All values of maximum zone-centre phonon frequency without LO shift and volume per atom in this table come from PET-OMAD-S+D3(BJ) calculations performed with UPET 0.3.1 on 8 crystals that contain arsenic.

| crystal | structure | max. phonon at Γ, no LO shift (cm⁻¹) | volume per atom (Å³) |
|---|---|---|---|
| Li2BiAsO6 | R3 | 640 | 10.64 |
| LiAsF6 | R-3 | 671 | 11.56 |
| Al4B3As6N | R3m | 933 | 16.50 |
| GaInAsN | P3m1 | 614 | 18.41 |
| Al3AsP2 | Imm2 | 443 | 20.67 |
| Al2BSbAs2 | I-4m2 | 566 | 20.76 |
| Ga5As4P | R3m | 364 | 21.49 |
| Ga5SbAs4 | Cm | 267 | 23.00 |

In most cases, a larger volume per atom goes together with a lower maximum zone-centre phonon frequency without LO shift. An exception is Al4B3As6N: its volume per atom (16.50 Å³) is larger than that of Li2BiAsO6 (10.64 Å³), yet its maximum zone-centre phonon frequency without LO shift, 933 cm⁻¹, is higher than that of Li2BiAsO6 (640 cm⁻¹). At the upper end of the range of volume per atom lies Ga5SbAs4 with 23.00 Å³, and at the lower end Li2BiAsO6 with 10.64 Å³. Splitting the table into the 3 crystals that contain gallium and the rest gives mean values of volume per atom of 20.97 Å³ and 16.03 Å³, respectively.